This table covers 15 crystals of four elements. Its columns give the formation energy, maximum atomic spin moment and volume per atom, computed with PBE+U using VASP 6.6.1. One column is different. The mean atomic mass comes from the formula, not from the calculations.

| crystal | formation energy (eV/atom) | max. spin moment of an atom (μB) | volume per atom (Å³) | mean atomic mass (u) |
|---|---|---|---|---|
| RbNa2V3O9 (P-1) | −2.373 | 0.0 | 16.30 | 28.6 |
| GdMn2Co9Ni (Imm2) | −0.019 | 7.0 | 12.60 | 65.9 |
| Ni2AgSbO4 (P4/nmm) | −1.058 | 1.8 | 15.71 | 51.4 |
| MgVCuO4 (Cmcm) | −2.224 | 0.0 | 11.44 | 29.0 |
| Sr2Y2Fe4O11 (Cmmm) | −2.578 | 4.2 | 12.37 | 39.6 |
| EuGd2Ta2O9 (I4/mmm) | −3.540 | 6.8 | 13.96 | 69.5 |
| Sr5V4MoO15 (C2/m) | −2.867 | 1.7 | 12.40 | 39.1 |
| K6TiMnO7 (Pc) | −2.165 | 2.9 | 19.56 | 30.0 |
| Cs4ZnNi3F12 (R-3m) | −2.663 | 1.8 | 16.53 | 50.1 |
| Li2Mn5Si4O14 (P1) | −2.681 | 4.6 | 11.88 | 25.0 |
| BaMn2Co2O8 (C2/m) | −1.841 | 3.1 | 10.56 | 37.9 |
| Li2MgNiF7 (Imma) | −2.848 | 2.3 | 11.54 | 20.9 |
| Ba5ScMn2O10 (I4/mmm) | −2.750 | 3.6 | 16.12 | 55.6 |
| BaY2MnO5 (I4/mcm) | −3.254 | 4.4 | 14.27 | 50.0 |
| CsVNiF6 (Imma) | −2.964 | 1.9 | 16.28 | 39.6 |

In the table, GdMn2Co9Ni has the highest formation energy. That value is −0.019 eV/atom. At the other end sits EuGd2Ta2O9, with −3.540 eV/atom. Does the formation energy follow the maximum atomic spin moment? In this table, not in any clear way.